# Maximum zone-centre phonon frequency without LO shift, minimum direct gap and volume per atom in crystals that contain selenium

I ran rev-vdW-DF2 calculations in Quantum ESPRESSO for 8 crystals that contain selenium, and the table collects the resulting maximum zone-centre phonon frequency without LO shift, minimum direct gap and volume per atom.

```
crystal	structure	max. phonon at Γ, no LO shift (cm⁻¹)	minimum direct gap (eV)	volume per atom (Å³)
Al2SeS	P-3m1	467	2.28	23.53
WMoSe4	P-6m2	342	1.29	20.53
WMoSe2S2	P-6m2	417	1.11	19.23
Ga2SeS	P-3m1	329	1.03	23.36
GeSn2Se6	P-31m	246	0.49	25.38
In2SeS	P-3m1	267	0.42	28.37
PbSe	rock salt	44	0.35	29.34
CdSe	zinc blende	161	0.35	29.14
```

Crystals with a larger minimum direct gap mostly turn out to have a higher maximum zone-centre phonon frequency without LO shift as well. The rule does not hold for WMoSe4 compared with WMoSe2S2. Its minimum direct gap is larger (1.29 eV versus 1.11 eV), but its maximum zone-centre phonon frequency without LO shift is lower (342 cm⁻¹ versus 417 cm⁻¹).

Here only one element changes, going down a group, and the maximum zone-centre phonon frequency without LO shift drops at each step: Al2SeS 467 cm⁻¹, Ga2SeS 329 cm⁻¹, In2SeS 267 cm⁻¹. The 4 crystals that contain sulfur have a mean maximum zone-centre phonon frequency without LO shift of 370 cm⁻¹, the others one of 198 cm⁻¹. The highest maximum zone-centre phonon frequency without LO shift in the table belongs to Al2SeS, at 467 cm⁻¹, and the lowest to PbSe, at 44 cm⁻¹.